The table lists ionisation energy and electron affinity for 11 films with (11-20) faces, calculated with PBEsol in VASP 6.6.1.

| crystal | crystal structure | film | ionisation energy (eV) | electron affinity (eV) |
|---|---|---|---|---|
| LiNbS2(11-20) | P6_3/mmc | 6.7 Å | 4.011 | 3.92 |
| AlInSbAs(11-20) | P3m1 | 17.3 Å | 4.833 | 4.28 |
| Si(11-20) | P6_3/mmc | 7.7 Å, H-capped | 4.895 | 3.31 |
| HfSiC2(11-20) | P3m1 | 8.4 Å | 3.889 | 2.65 |
| GaTlAsP(11-20) | P3m1 | 4.1 Å | 5.438 | 3.83 |
| Y2ScInN4(11-20) | R3m | 6.7 Å | 3.624 | 2.51 |
| AsP(11-20) | – | 9 Å, As at the surface | 4.952 | 4.83 |
| Hg2TeSe(11-20) | R3m | 11.2 Å | 5.019 | 4.72 |
| B2PN(11-20) | P3m1 | 4.3 Å | 5.377 | 5.31 |
| CdGeN2(11-20) | P3m1 | 9.8 Å | 5.008 | 4.89 |
| CuH(11-20) | wurtzite | 5.7 Å | 4.344 | 3.54 |

A higher ionisation energy generally goes with a larger electron affinity, though not in every case. Compare GaTlAsP(11-20) and AsP(11-20): ionisation energy is 5.438 eV and 4.952 eV, electron affinity is 3.83 eV and 4.83 eV. So GaTlAsP(11-20) has the higher ionisation energy but the smaller electron affinity.

Comparing Si(11-20) with LiNbS2(11-20) gives a further exception. With 4.895 eV, the ionisation energy of Si(11-20) is higher than the 4.011 eV of LiNbS2(11-20), but the electron affinity of Si(11-20) is smaller: 3.31 eV versus 3.92 eV. Averaged over the 3 crystals that contain phosphorus, ionisation energy is 5.256 eV. Over the remaining crystals it is 4.453 eV. Ionisation energy is highest for GaTlAsP(11-20), at 5.438 eV, and lowest for Y2ScInN4(11-20), at 3.624 eV.